Mean nearest-neighbour distances across crystals of space group P-4m2

We calculate the mean nearest-neighbour distances of 14 crystals of space group P-4m2 with LDA, running VASP 6.6.1, and collect the results in this table. The calculations do not produce the mean atomic mass. We compute it from the formula.

| crystal | mean nearest-neighbour distance (Å) | mean atomic mass (u) |
|---|---|---|
| Li2Zn2AsP | 2.457 | 41.76 |
| TiTaO4 | 1.972 | 48.80 |
| Ni2RuSi3 | 2.308 | 50.45 |
| Zn2SeS | 2.336 | 60.45 |
| KGaCuAs2 | 2.608 | 64.44 |
| RbGaCuAs2 | 2.635 | 73.72 |
| LuNbSe2O2 | 2.243 | 76.30 |
| Ti2NiPtGe2 | 2.447 | 82.46 |
| CsGaCuAs2 | 2.664 | 83.20 |
| GaAgSe2 | 2.456 | 83.88 |
| Ge3Sn | 2.516 | 84.15 |
| Ba3Sr3SnPbO2 | 2.794 | 103.28 |
| In3AgAs2Te2 | 2.653 | 107.17 |
| Ag2Au2PdSb | 2.699 | 139.64 |

Ba3Sr3SnPbO2 has the largest mean nearest-neighbour distance in the table, at 2.794 Å, and TiTaO4 has the smallest, at 1.972 Å. Crystals with a higher mean atomic mass mostly have a larger mean nearest-neighbour distance as well. The tendency does not hold for LuNbSe2O2 and Li2Zn2AsP. Although LuNbSe2O2 has a higher mean atomic mass (76.30 u, against 41.76 u for Li2Zn2AsP), its mean nearest-neighbour distance of 2.243 Å is smaller than the 2.457 Å of Li2Zn2AsP. The mean nearest-neighbour distance climbs at each step of the series KGaCuAs2 2.608 Å, RbGaCuAs2 2.635 Å, CsGaCuAs2 2.664 Å, in which one element descends its group.